Calculated lattice parameter a and formation energy of crystals of space group P-62m that contain tin

Using VASP 6.6.1 with r2SCAN, lattice parameter a and formation energy were computed for 7 crystals of space group P-62m that contain tin, and these values make up the table below. Keep in mind that the mean atomic mass follows from the formula alone.

```
crystal,a (Å),formation energy (eV/atom),mean atomic mass (u)
Mg2SnF6,5.0867,-3.202,31
Zn2SnF6,5.1273,-2.405,40
Hg2SnF6,5.1729,-1.924,70
HfCuSn,6.4789,-0.235,120
V10Si3Sn3,7.4136,-0.154,59
Zr6NiSn2,7.9386,-0.492,94
La2Zn6Sn3,8.0144,-0.410,93
```

As a rule, though not without exceptions, a higher formation energy goes together with a larger lattice parameter a in this table. HfCuSn runs against this trend. Its formation energy is higher than that of Zr6NiSn2 (−0.235 eV/atom against −0.492 eV/atom), yet its lattice parameter a is smaller (6.4789 Å against 7.9386 Å). Among the crystals, 3 contain fluorine. Their mean lattice parameter a is 5.1290 Å, while that of the others is 7.4614 Å.